The volume per atom, formation energy and minimum optical phonon frequency shown in the table for 10 crystals that contain strontium are not measured but computed, using r2SCAN as implemented in the unnamed code.

| crystal | volume per atom (Å³) | formation energy (eV/atom) | min. optical phonon at Γ (cm⁻¹) |
|---|---|---|---|
| Sr2Ca2Sb2O (Imm2) | 28.4 | −1.821 | 65 |
| SrCd2O3 (Cmmm) | 16.1 | −1.608 | −157 |
| Sr2HfTiO6 (P4/mmm) | 12.9 | −3.522 | −210 |
| SrMnTeO6 (P312) | 13.4 | −2.052 | 127 |
| SrLi2Ta2O7 (I4/mmm) | 11.8 | −3.048 | 73 |
| SrTiAl2O6 (I-42m) | 9.9 | −3.077 | −320 |
| Sr3Si2Sb4 (C2/c) | 32.9 | −0.754 | 39 |
| SrMoO4 (I4_1/a) | 14.6 | −2.773 | 96 |
| SrHfAl2O6 (R32) | 10.2 | −3.279 | −230 |
| SrMg2O3 (Immm) | 12.2 | −2.905 | 113 |

The formation energy ranges from −3.522 eV/atom for Sr2HfTiO6 up to −0.754 eV/atom for Sr3Si2Sb4, so these two crystals mark the lowest and the highest formation energy in the table. If we order the crystals by formation energy, we see that those with a higher formation energy mostly also have a larger volume per atom, though not in every case. SrLi2Ta2O7 and Sr2HfTiO6 run against this tendency. SrLi2Ta2O7 has the higher formation energy (−3.048 eV/atom against −3.522 eV/atom), while its volume per atom of 11.8 Å³ is smaller than the 12.9 Å³ of Sr2HfTiO6.

In reading the phonon frequencies below, keep in mind that a negative value is the usual way of writing an imaginary one, which means that the structure cannot be stable in this form. These calculations cannot tell us whether each of the crystals can be made, and some of them have so far existed only on paper.